### Crystals of four elements: volume per atom and density

The table holds 10 crystals of four elements. It lists their volume per atom and density. SIESTA was used to compute these with PBE. The mean atomic mass is a property of the formula. The calculations do not produce it.

| crystal | structure | volume per atom (Å³) | density (g/cm³) | mean atomic mass (u) |
|---|---|---|---|---|
| CoPtSiGe | Pm | 14.35 | 10.3 | 89 |
| Cu2AgAuSn2 | I4mm | 18.85 | 9.8 | 112 |
| TiCoRhRu | Pmmm | 13.39 | 9.6 | 78 |
| TaPb2BiO6 | P4/mmm | 15.89 | 9.4 | 90 |
| La2CdPtGe2 | P-6m2 | 24.90 | 8.1 | 122 |
| Sr3ZrHf2O9 | P4/mmm | 14.40 | 6.6 | 57 |
| Hf2TiNbSi8 | Pmm2 | 15.62 | 6.4 | 60 |
| Sr2IrS2O2 | I4/mmm | 18.06 | 6.1 | 66 |
| LiPbBO4 | I-4 | 12.37 | 5.5 | 41 |
| NaLiFe4O6 | P-3m1 | 10.22 | 4.7 | 29 |

Crystals with a larger volume per atom mostly have a higher mean atomic mass as well. This is a tendency, not a strict rule. An exception: Sr3ZrHf2O9 has a volume per atom of 14.40 Å³, above the 13.39 Å³ of TiCoRhRu. Its mean atomic mass, 57 u, is lower than the 78 u of TiCoRhRu. The largest volume per atom belongs to La2CdPtGe2, with 24.90 Å³. The smallest belongs to NaLiFe4O6, with 10.22 Å³.

Measured volumes are usually slightly smaller than those from PBE. Measured densities are correspondingly slightly higher.